Crystals of space group R3m: density, formation energy and volume per atom

We calculated density, formation energy and volume per atom for 12 crystals of space group R3m. The runs used rVV10 in the unnamed code. Results are in the table. Unlike the other columns, mean atomic mass is not a calculated value. It is set by the formula.

```
crystal     density (g/cm³)  formation energy (eV/atom)  volume per atom (Å³)  mean atomic mass (u)
GaInSbN                6.26                     -0.0576                  21.2                    80
WTeS                   8.56                     -0.3724                  22.2                   114
ScGeSbS4               3.79                     -0.9490                  23.0                    53
Ge2BiSbS5              4.78                     -0.3759                  24.6                    71
AlGaSbAs               4.45                     -0.2338                  27.4                    73
Ge2BiSbSe5             5.83                     -0.2685                  27.6                    97
GaInTe2Se              6.08                     -0.2345                  28.3                   104
ZnIn2P2Br2             4.29                     -0.3586                  28.6                    74
GeBi2Se4               6.58                     -0.3154                  29.1                   115
GaGeSbTe4              6.10                     -0.0322                  30.1                   111
TiZnSnTe4              5.77                     -0.3610                  30.5                   106
Ge2BiSbTe5             6.25                     -0.1292                  32.9                   124
```

- The trend is positive. Crystals whose density is higher usually show a higher mean atomic mass.
- Compare GaInSbN and TiZnSnTe4. Density: 6.26 g/cm³ and 5.77 g/cm³. Mean atomic mass: 80 u and 106 u. So GaInSbN has the higher density but the lower mean atomic mass.
- Why is TiZnSnTe4 less dense than GaInSbN despite heavier atoms? The volume per atom is larger: 30.5 Å³ for TiZnSnTe4, 21.2 Å³ for GaInSbN. Since density is mass per atom over volume per atom, the extra volume outweighs the extra mass.
- Grouped by whether they contain tellurium: mean density is 6.55 g/cm³ for the 5 that do and 5.14 g/cm³ for those that do not.
- Ge2BiSbS5 4.78 g/cm³, Ge2BiSbSe5 5.83 g/cm³, Ge2BiSbTe5 6.25 g/cm³: one element steps down its group, and the density goes up at every step.
- WTeS has the highest density in the table, at 8.56 g/cm³. ScGeSbS4 has the lowest, at 3.79 g/cm³.